**Crystals with the antifluorite structure: density and lattice parameter a**

Here we turn to 6 crystals with the antifluorite structure. Their density and lattice parameter a, as calculated with SCAN in VASP 6.6.1, are listed in the table that follows.

| crystal | density (g/cm³) | a (Å) |
|---|---|---|
| In2Ge | 6.40 | 6.794 |
| In2Sn | 6.36 | 7.139 |
| In2Si | 5.71 | 6.693 |
| Rb2O | 4.07 | 6.735 |
| Mg2Ge | 3.14 | 6.354 |
| Mg2Si | 2.03 | 6.312 |

We can see a general tendency here: where the density is higher, the lattice parameter a is mostly larger as well. Looking closely, In2Ge and In2Sn do not fit the pattern. The density is 6.40 g/cm³ for In2Ge and 6.36 g/cm³ for In2Sn, while the lattice parameter a is 6.794 Å for In2Ge and 7.139 Å for In2Sn, so the lattice parameter a of In2Ge is smaller. Splitting the table into the 3 crystals that contain indium and those that do not, we find mean values of the lattice parameter a of 6.875 Å and 6.467 Å respectively. Of the crystals in the table, In2Sn has the largest lattice parameter a, 7.139 Å, and Mg2Si the smallest, 6.312 Å. Along In2Si 6.693 Å, In2Ge 6.794 Å, In2Sn 7.139 Å, where only one element changes and it descends its group, the lattice parameter a increases at every step.